## Crystals that contain titanium and their computed minimum optical phonon frequency, maximum zone-centre phonon frequency without LO shift and minimum direct gap

I calculated the minimum optical phonon frequency, maximum zone-centre phonon frequency without LO shift and minimum direct gap of 14 crystals that contain titanium with LDA, using VASP 6.6.1, and put the results in the table below.

```
crystal                min. optical phonon at Γ (cm⁻¹)  max. phonon at Γ, no LO shift (cm⁻¹)  minimum direct gap (eV)
TiWO5 (I4mm)                                      -181                               1044.97                     0.62
ZrTiCd2S2O4 (I4mm)                                -170                                847.47                     0.79
TiSi2C3 (I-4m2)                                    212                                831.72                     0.79
TiPtSn (half-Heusler)                              188                                222.40                     1.55
TiO2 (P4_2/mnm)                                    111                                816.05                     1.81
BaCaTi2O6 (I-42m)                                  -90                                799.05                     1.96
NaLaTi2O6 (Pmm2)                                    47                                800.29                     2.10
Ca2ZrTiS2O4 (I4mm)                                 151                                786.92                     2.18
HfTi2Pb3O9 (Cm)                                     30                                835.24                     2.31
TiO2 (P4_2/nmc)                                   -118                                701.57                     2.38
TiO2 (I4_1/amd)                                    158                                642.62                     2.40
Sr3ZrTi2O9 (Cmmm)                                 -179                                850.71                     2.45
TiSiN2O (Cc)                                       141                                968.48                     2.51
Ba2HfTiO6 (Amm2)                                   100                                728.85                     2.88
```

The minimum direct gap ranges from 0.62 eV for TiWO5 up to 2.88 eV for Ba2HfTiO6. The maximum zone-centre phonon frequency without LO shift tells you little about the minimum direct gap in this table. I don't see a consistent pattern. I find almost equal maximum zone-centre phonon frequency without LO shift values for ZrTiCd2S2O4 and HfTi2Pb3O9, 847.47 cm⁻¹ and 835.24 cm⁻¹, but a clear gap in the minimum direct gap, 0.79 eV against 2.31 eV. Some frequencies in the table are negative. This is the usual way of writing imaginary frequencies, and their presence means the structure is not stable as given. Keep in mind that these calculations say nothing about whether every crystal here can be made. Some are only hypothetical.